The table lists the lattice parameter a and Fermi velocity of 9 crystals with the rock-salt structure, calculated at the r2SCAN level with VASP 6.6.1. The mean atomic mass is fixed by the chemical formula and therefore does not depend on the calculations.

```
crystal,mean atomic mass (u),a (Å),mean Fermi velocity (×10⁵ m/s)
HoTe,146.26,6.20,1.323
HoSe,121.95,5.77,1.512
HoS,98.50,5.52,1.816
CuSe,71.26,5.10,8.328
InSe,96.90,5.86,8.449
YS,60.48,5.52,9.026
PdSe,92.70,5.25,9.522
ZrN,52.62,4.59,10.388
GeSb,97.19,5.77,14.958
```

- Of all entries, GeSb shows the highest Fermi velocity, 14.958 ×10⁵ m/s, whereas the Fermi velocity of HoTe, 1.323 ×10⁵ m/s, is the lowest.
- In general, the Fermi velocity is lower where the mean atomic mass is higher, although the relation is not strict.
- This tendency is not without exceptions. Although GeSb has the higher mean atomic mass (97.19 u against 71.26 u for CuSe), its Fermi velocity of 14.958 ×10⁵ m/s is higher than that of CuSe, 8.328 ×10⁵ m/s.